Below are 11 crystals that contain carbon. Their density and band gap come from LDA calculations carried out in VASP 6.6.1.

\begin{tabular}{lrrr}
\hline
crystal & structure & density (g/cm³) & band gap (eV) \\
\hline
CdC2 & I4/mmm & 5.1 & 3.2 \\
SiC & P3m1 & 3.3 & 2.3 \\
SiC & P6\_3mc & 3.3 & 2.0 \\
PbC2 & I4/mmm & 7.3 & 1.6 \\
Y2CF2 & P-3m1 & 5.4 & 1.1 \\
SnC2 & I4/mmm & 4.7 & 0.2 \\
Nb2AlC & P6\_3/mmc & 6.6 & 0.0 \\
Ti2AlC & P6\_3/mmc & 4.2 & 0.0 \\
Si7C & Pm & 2.6 & 0.0 \\
ZrC & rock salt & 6.8 & 0.0 \\
La3SnC & Pm-3m & 6.9 & 0.0 \\
\hline
\end{tabular}

Knowing the density of a crystal in this table says little about its band gap.